Calculated shear modulus and bulk modulus for crystals that contain oxygen

Calculations with MACE-MPA-0+D3(BJ) in MACE 0.3.16 gave the shear modulus and bulk modulus listed here. The table holds 15 crystals that contain oxygen. Mean atomic mass comes from the formula alone. No calculation is needed.

\begin{tabular}{lrrrr}
\hline
crystal & structure & shear modulus (GPa) & mean atomic mass (u) & bulk modulus (GPa) \\
\hline
Ba4HfSnPb2O12 & I4/mmm & 71 & 72.6 & 127 \\
MgHgO2 & R-3m & 29 & 64.2 & 96 \\
LuYO3 & P2\_1/m & 52 & 62.4 & 160 \\
P8Se11O & P1 & 9 & 56.6 & 18 \\
AlIn5WO12 & P1 & 61 & 51.4 & 165 \\
Ce2TiO6 & P-3m1 & 69 & 47.1 & 199 \\
Zn3CdO4 & Amm2 & 24 & 46.6 & 108 \\
SrCaO2 & P-3m1 & 69 & 39.9 & 100 \\
LuSc2AlO6 & P-6m2 & 67 & 38.8 & 168 \\
MgAlGa3CdO8 & R3m & 65 & 35.8 & 167 \\
ZrSi3Ge2O12 & P1 & 24 & 28.5 & 36 \\
TiSi2GeN4O2 & P1 & 47 & 26.5 & 56 \\
Si2GeO6 & C2 & 39 & 25.0 & 45 \\
CaBeO4 & P2\_1/c & 49 & 18.8 & 118 \\
AlHO2 & Pnma & 114 & 15.0 & 154 \\
\hline
\end{tabular}

The highest bulk modulus in the table belongs to Ce2TiO6. The lowest belongs to P8Se11O. Shear modulus and bulk modulus tend to go together. Where the shear modulus is higher, the bulk modulus is usually higher too. The tendency does not hold for SrCaO2 and LuYO3. The shear modulus is 69 GPa for SrCaO2 and 52 GPa for LuYO3. The bulk modulus is 100 GPa for SrCaO2 and 160 GPa for LuYO3, so lower for SrCaO2.